Using UPET 0.3.1 with PET-OMat-S, we computed the formation energy and volume per atom of 13 crystals that contain gallium. The results are listed in the table.

```
crystal,formation energy (eV/atom),volume per atom (Å³)
Ga2In2As3P (R3m),-0.264,25.952
CaGa2S4 (Cccm),-1.107,22.657
AlGa2As2P (Cm),-0.410,22.709
AlGaIn2N4 (Aem2),-0.441,13.427
Ga3AlN4 (P3m1),-0.750,11.469
Ga3Pd5 (Pbam),-0.625,15.060
GaInSb2 (Pmn2_1),-0.111,33.144
Y2Al5GaN8 (P4/mmm),-0.961,10.594
Ga4In2As5N (Cm),-0.161,23.175
GaMo3 (Pm-3n),-0.140,15.238
Sc2AlGa3N6 (P3m1),-0.839,10.144
GaAlN2 (R3m),-0.975,11.195
Y2GaBN4 (Pm),-0.997,12.259
```

The volume per atom ranged from 10.144 Å³ for Sc2AlGa3N6 to 33.144 Å³ for GaInSb2. Crystals with a larger volume per atom tended to have a higher formation energy as well. The trend was broken by CaGa2S4 and Ga3AlN4: although the volume per atom of CaGa2S4 (22.657 Å³) was larger than that of Ga3AlN4 (11.469 Å³), its formation energy (−1.107 eV/atom) was lower than that of Ga3AlN4 (−0.750 eV/atom). The mean volume per atom was 23.925 Å³ for the 4 crystals that contain indium and 14.592 Å³ for the remaining ones.